Calculated minimum direct gap and volume per atom for crystals of space group R-3m

Each of the 11 crystals of space group R-3m in the table has its minimum direct gap and volume per atom listed, as calculated with r2SCAN+rVV10 in VASP.

| crystal | minimum direct gap (eV) | volume per atom (Å³) |
|---|---|---|
| AlCuO2 | 2.86 | 9.830 |
| KHF2 | 7.42 | 16.614 |
| La2GeBr2 | 0.67 | 33.469 |
| B6O | 2.09 | 7.300 |
| KLuS2 | 3.50 | 24.376 |
| Pb4Bi2Te2S5 | 0.65 | 28.477 |
| NaYS2 | 3.49 | 22.253 |
| MgTe | 2.72 | 33.113 |
| SnPbCl4 | 3.00 | 29.407 |
| K2BrCl | 5.19 | 32.585 |
| LiInS2 | 2.31 | 18.521 |

The largest volume per atom in the table belongs to La2GeBr2, at 33.469 Å³. At the other end is B6O, with 7.300 Å³. We see no clear relation between the volume per atom and the minimum direct gap here.